## Crystals that contain tellurium: band gap, volume per atom and effective hole mass

Tabulated are calculated band gap, volume per atom and effective hole mass (r2SCAN, VASP) for 13 crystals that contain tellurium.

\begin{tabular}{lrrrr}
\hline
crystal & structure & band gap (eV) & volume per atom (Å³) & hole mass (mₑ) \\
\hline
Cd5Te4Se & Imm2 & 0.998 & 33.894 & 0.2 \\
Zn3CdTe3Se & R3m & 1.350 & 28.604 & 0.2 \\
AlGaCu2Te4 & I-4 & 0.964 & 27.375 & 0.2 \\
Sc2Ge2Te3S2 & Cm & 0.894 & 26.355 & 0.4 \\
LaYCu2Te2O2 & P4mm & 1.504 & 19.549 & 0.5 \\
LaCuTeO & P4/nmm & 1.512 & 20.438 & 0.5 \\
Mg4Te3Se & P-4m2 & 2.784 & 31.667 & 0.5 \\
Mg4TeSe3 & P-43m & 2.692 & 27.934 & 0.5 \\
Mg5ZnTeSe3S2 & Pm & 2.106 & 25.441 & 0.6 \\
CdHg3Pb2Te4Se2 & Cm & 0.834 & 33.846 & 0.6 \\
In4TeS3 & P2\_1 & 1.485 & 27.501 & 0.7 \\
AlGaTeS2 & Pmm2 & 2.616 & 25.826 & 1.9 \\
K2TeCl6 & P2\_1/c & 3.029 & 29.798 & 2.7 \\
\hline
\end{tabular}

Sorting by effective hole mass reveals no consistent pattern in the volume per atom. A mean volume per atom of 22.454 Å³ holds for the 3 crystals that contain copper, compared with 29.087 Å³ for the others. The volume per atom ranges from 19.549 Å³ for LaYCu2Te2O2 to 33.894 Å³ for Cd5Te4Se.